Here are 17 crystals that contain phosphorus. The columns show elastic constant C44, elastic constant C33 and mean nearest-neighbour distance. These are calculated values. The method is PET-OMat-S+D3(BJ), and the program is UPET 0.3.1.

\begin{tabular}{lrrrr}
\hline
crystal & structure & C44 (GPa) & C33 (GPa) & mean nearest-neighbour distance (Å) \\
\hline
Al2GaP2N & I-4m2 & 75.4 & 135.78 & 2.154 \\
Al2BAsP2 & I-4m2 & 58.4 & 178.90 & 2.222 \\
CdP2 & I4\_122 & 42.1 & 107.00 & 2.337 \\
Al3CuP2Se2 & P-4m2 & 48.0 & 111.54 & 2.366 \\
Al4AsP3 & R3m & 39.1 & 163.62 & 2.370 \\
Al5As2P3 & R3m & 38.3 & 160.34 & 2.383 \\
Al2AsP & R3m & 37.5 & 155.58 & 2.385 \\
Al3As2P & P3m1 & 36.2 & 151.69 & 2.406 \\
Ga4Sb2AsP & I-42m & 45.0 & 91.55 & 2.472 \\
Ga4Sb2AsP & P-4m2 & 44.0 & 91.39 & 2.498 \\
GaIn5P6 & P-4m2 & 44.2 & 96.99 & 2.508 \\
MgCdSn2P4 & I-4 & 40.6 & 82.40 & 2.522 \\
Al4Ga2Sb4AsP & P3m1 & 27.5 & 117.02 & 2.532 \\
Ga4In4Sb4As3P & P3m1 & 20.6 & 112.68 & 2.534 \\
InP & wurtzite & 26.3 & 129.10 & 2.550 \\
CsZnP & P-6m2 & 11.1 & 60.04 & 2.817 \\
RbCdP & P4/nmm & 12.0 & 46.26 & 2.960 \\
\hline
\end{tabular}

- The top value of the mean nearest-neighbour distance belongs to RbCdP: 2.960 Å. The bottom value belongs to Al2GaP2N: 2.154 Å.
- A higher elastic constant C44 mostly goes with a smaller mean nearest-neighbour distance. The link is not strict.
- An exception is GaIn5P6 compared with Al5As2P3. Its elastic constant C44 is higher: 44.2 GPa versus 38.3 GPa. Its mean nearest-neighbour distance is larger: 2.508 Å versus 2.383 Å.